**Table of lattice parameter a and Fermi velocity for crystals of space group F-43m that contain platinum**

This page collects calculated lattice parameter a and Fermi velocity for 12 crystals of space group F-43m that contain platinum. The calculations used PBEsol in the unnamed code.

| crystal | a (Å) | mean Fermi velocity (×10⁵ m/s) |
|---|---|---|
| MnAlFePt | 5.877 | 1.52 |
| NiCu2Pt | 5.798 | 2.24 |
| TiAgPtRu | 6.213 | 2.37 |
| MnCoPtGe | 5.958 | 2.61 |
| TiAlCuPt | 6.088 | 2.64 |
| AlCoAgPt | 6.064 | 3.23 |
| AlAgPtRu | 6.158 | 3.34 |
| GaAgPtRu | 6.168 | 3.36 |
| Fe2PtSn | 6.154 | 4.16 |
| TaAgPtRu | 6.279 | 4.72 |
| AlNiAgPt | 6.072 | 5.87 |
| ScInPdPt | 6.491 | 6.66 |

ScInPdPt has the highest Fermi velocity here (6.66 ×10⁵ m/s). MnAlFePt has the lowest (1.52 ×10⁵ m/s). The lattice parameter a tends to follow the Fermi velocity. Higher values of one mostly come with higher values of the other. Compare AlNiAgPt (Fermi velocity 5.87 ×10⁵ m/s, lattice parameter a 6.072 Å) with TiAgPtRu (Fermi velocity 2.37 ×10⁵ m/s, lattice parameter a 6.213 Å). Here the crystal with the higher Fermi velocity has the smaller lattice parameter a.